We calculated the distance to the site's neighbours and density of states near the Fermi level of 11 phosphorus-doped crystals with PBEsol in VASP, and the table collects the results.

```
crystal      crystal structure                                                             defect  mean distance to neighbours (Å)  DOS within 0.4 eV of the Fermi level (states/eV per atom)
KLaTa2O6                P4/mmm                                          P-doped, cell of 30 atoms                             2.25                                                       0.30
Rh3Pb2S2                  R-3m                                          P-doped, cell of 28 atoms                             2.28                                                       0.47
PdS                  NiAs type  P-doped, +2% biaxial strain in the (0001) plane, cell of 36 atoms                             2.33                                                       0.56
Si2GeC                  P6_3mc                                          P-doped, cell of 32 atoms                             2.35                                                       0.20
HfTiCN                     R3m                                          P-doped, cell of 28 atoms                             2.39                                                       0.31
ZrN                  rock salt                                          P-doped, cell of 32 atoms                             2.43                                                       0.32
TaNb2CN2                  I4mm                                          P-doped, cell of 30 atoms                             2.44                                                       0.41
TaS2                         –                                   P-doped, sheet, cell of 36 atoms                             2.46                                                       0.43
ScS                  rock salt                                          P-doped, cell of 32 atoms                             2.55                                                       0.49
Li2Mg3As2Se             P4/mmm                                          P-doped, cell of 32 atoms                             2.55                                                       0.25
Pd2As                    P-62m                                          P-doped, cell of 27 atoms                             2.56                                                       0.51
```

Sorting the crystals by distance to the site's neighbours gives no clear pattern in their density of states near the Fermi level. Of the crystals listed, 4 contain sulfur. Their mean density of states near the Fermi level is 0.49 states/eV per atom, compared with 0.33 states/eV per atom for the others.